**Densities of states near the Fermi level of crystals that contain oxygen**

For 11 crystals that contain oxygen, the table gives the densities of states near the Fermi level. These are calculated values, obtained with SCAN in VASP 6.6.1. The crystal structures used here had been relaxed beforehand with PBE. The mean atomic mass is fixed by the composition, so it is given here without any calculation.

| crystal | mean atomic mass (u) | DOS within 0.2 eV of the Fermi level (states/eV per atom) |
|---|---|---|
| TiFe2BiO6 (R3) | 46.45 | 0.70 |
| Zr2NbO6 (P-3m1) | 41.26 | 0.67 |
| TiIrO4 (I-4m2) | 50.68 | 0.57 |
| TiNbO4 (P-4m2) | 34.13 | 0.54 |
| Sr2CrO4 (I4/mmm) | 41.60 | 0.41 |
| YScTi2O6 (P3m1) | 32.56 | 0.36 |
| SrCaTa2O6 (P4/mmm) | 58.56 | 0.24 |
| Ba2TiTaO6 (P4/mmm) | 59.95 | 0.23 |
| Ba2TiNbO6 (P4/mmm) | 51.14 | 0.22 |
| ReWO6 (P4/mmm) | 58.26 | 0.16 |
| CdSnO2 (P4/mmm) | 65.78 | 0.10 |

As a rule of thumb, a higher mean atomic mass goes with a lower density of states near the Fermi level in this table, with some exceptions. TiFe2BiO6 and YScTi2O6 go against the tendency. Although the mean atomic mass of TiFe2BiO6 is higher (46.45 u versus 32.56 u), its density of states near the Fermi level is higher than that of YScTi2O6 (0.70 states/eV per atom versus 0.36 states/eV per atom).

Of all the crystals in the table, TiFe2BiO6 has the highest density of states near the Fermi level, 0.70 states/eV per atom, and CdSnO2 the lowest, 0.10 states/eV per atom. The mean atomic mass hardly differs between TiIrO4 (50.68 u) and Ba2TiNbO6 (51.14 u). Their densities of states near the Fermi level, however, are quite different, 0.57 states/eV per atom against 0.22 states/eV per atom.

Calculations of this kind do not tell us whether all of these crystals can actually be made. Some of them exist only on paper.